For 17 crystals of space group P4/nmm that contain silicon, the elastic constant C11, minimum optical phonon frequency, Debye temperature and elastic constant C44 were calculated with PBEsol using VASP. The results are collected in the following table.

| crystal | C11 (GPa) | min. optical phonon at Γ (cm⁻¹) | elastic Debye temperature (K) | C44 (GPa) |
|---|---|---|---|---|
| WSiGe | 393 | 125 | 529.68 | 182 |
| ZrSiO | 337 | 154 | 642.90 | 103 |
| HfSiO | 331 | 108 | 494.77 | 100 |
| NbSiAs | 302 | 104 | 505.93 | 75 |
| TaSiAs | 297 | 94 | 438.95 | 99 |
| HfSiS | 278 | 103 | 464.77 | 98 |
| MoSiAs | 250 | 129 | 470.63 | 95 |
| TaSiGe | 249 | 122 | 449.85 | 144 |
| WSiAs | 242 | 115 | 382.82 | 99 |
| ZrSiSe | 237 | 113 | 461.02 | 89 |
| NbSiBi | 226 | 85 | 374.78 | 102 |
| TaSiBi | 216 | 75 | 321.69 | 98 |
| ZrSiTe | 201 | 85 | 347.03 | 67 |
| HfSiTe | 196 | 69 | 268.56 | 45 |
| CaMgSi | 104 | 139 | 470.23 | 37 |
| SrMgSi | 95 | 99 | 366.58 | 33 |
| NaAlSi | 72 | 108 | 379.19 | 24 |

The highest minimum optical phonon frequency in the table belongs to ZrSiO, at 154 cm⁻¹. The lowest belongs to HfSiTe, at 69 cm⁻¹. In most cases, a crystal with a higher Debye temperature also has a higher minimum optical phonon frequency. NbSiAs and TaSiGe run against this tendency. NbSiAs has the higher Debye temperature of the two (505.93 K against 449.85 K), yet its minimum optical phonon frequency is lower (104 cm⁻¹ against 122 cm⁻¹). Likewise, HfSiS does not follow the tendency when set beside WSiAs. Its Debye temperature is higher (464.77 K against 382.82 K for WSiAs), and yet its minimum optical phonon frequency (103 cm⁻¹) is lower than that of WSiAs (115 cm⁻¹). Although the Debye temperature is almost identical for HfSiS and CaMgSi, at 464.77 K and 470.23 K, their minimum optical phonon frequency differs markedly: 103 cm⁻¹ against 139 cm⁻¹.